## Computed ionisation energy and minimum direct gap across films that contain aluminium

This table holds calculated ionisation energy and minimum direct gap for 9 films that contain aluminium. The method was PBE, and the program was CP2K. Relaxation of the structures preceded these runs and used PBEsol.

| crystal | crystal structure | film | ionisation energy (eV) | minimum direct gap (eV) |
|---|---|---|---|---|
| Al3As2P(11-20) | P3m1 | 4.0 Å | 5.923 | 2.232 |
| Al2Ga3Sb4As(100) | Imm2 | 4.3 Å | 4.947 | 0.827 |
| Al2O3(001) | C2/m | 10.9 Å | 6.790 | 2.750 |
| Al2GaAs3(11-20) | P3m1 | 4.0 Å | 5.553 | 1.950 |
| YScAl2N4(11-20) | R-3m | 6.2 Å | 3.579 | 1.596 |
| AlInP2(11-20) | R3m | 4.0 Å | 5.961 | 2.220 |
| Al2CS(11-20) | P3m1 | 6.9 Å | 4.916 | 1.623 |
| YAlO3(11-20) | R-3c | 7.9 Å | 6.590 | 4.027 |
| Al5As3P2(010) | Cm | 7.9 Å | 5.462 | 1.450 |

Of all entries, YAlO3(11-20) shows the largest minimum direct gap, 4.027 eV. At the other end is Al2Ga3Sb4As(100), with 0.827 eV. A larger minimum direct gap usually goes with a higher ionisation energy in this table. Not all pairs follow the trend. YScAl2N4(11-20) has a larger minimum direct gap than Al2Ga3Sb4As(100) (1.596 eV vs. 0.827 eV). Its ionisation energy is lower, though: 3.579 eV vs. 4.947 eV. YScAl2N4(11-20) and Al2CS(11-20) nearly match in minimum direct gap (1.596 eV, 1.623 eV). In ionisation energy they are well apart (3.579 eV, 4.916 eV). Split the table by whether the crystals contain arsenic. The 4 that do have a mean minimum direct gap of 1.615 eV. The others have 2.443 eV.